The following table holds calculated values. It gives the density and lattice parameter a for 10 crystals with the Heusler structure. The calculations used AM05 in Quantum ESPRESSO.

```
crystal,density (g/cm³),a (Å)
NbAlRu2,9.3,6.117
YInAu2,12.1,6.890
NbAlW2,12.9,6.314
CaCdPt2,12.4,6.631
CuRh2Sn,11.2,6.121
CdRh2Sn,11.4,6.347
Li2InPb,6.9,6.855
Li2InSn,5.4,6.729
NbMn2Al,7.4,5.921
Al2CoAg,6.8,5.993
```

The largest lattice parameter a belongs to YInAu2. The smallest lattice parameter a belongs to NbMn2Al. Knowing the lattice parameter a of a crystal here says little about its density. Of the crystals in the table, 3 contain indium. For these, the lattice parameter a averages 6.825 Å. For the rest, it averages 6.206 Å. Compare YInAu2 with Li2InPb. Their lattice parameter a is close, at 6.890 Å and 6.855 Å. Their density is clearly different, at 12.1 g/cm³ and 6.9 g/cm³.